The values in the table are the basal-plane Drude plasma energy, electron mean free path at 300 K, electron–phonon coupling constant and volume per atom of 10 crystals that contain titanium, each calculated with r2SCAN in the unnamed plane-wave code.

```
crystal	structure	basal-plane Drude plasma energy (eV)	electron mean free path at 300 K (nm)	electron–phonon coupling λ	volume per atom (Å³)
TiAl3	I4/mmm	4.5	16.0	0.17	15.546
Ti2Ag	I4/mmm	3.7	7.4	0.31	17.081
TiAl2Cu	P4/mmm	4.4	7.8	0.34	14.455
Ti3Zn2W	P4/mmm	4.0	4.0	0.38	15.637
TiAlW2	P4/mmm	3.7	6.0	0.39	15.704
Ti2C	R-3m	4.1	4.7	0.40	13.190
Ti3AlCu2	P4/mmm	4.7	3.8	0.50	14.716
TiAlC2	R-3m	6.3	7.0	0.51	9.931
Ti2CuMo	P4/mmm	4.8	3.1	0.66	15.074
TiTa2Mo3	P4/mmm	7.6	4.6	0.76	16.352
```

The basal-plane Drude plasma energy and the electron–phonon coupling constant tended to go up together in this table. Not every pair followed this tendency. TiAl3 had the higher basal-plane Drude plasma energy (4.5 eV against 3.7 eV for TiAlW2), yet its electron–phonon coupling constant was smaller: 0.17 against 0.39.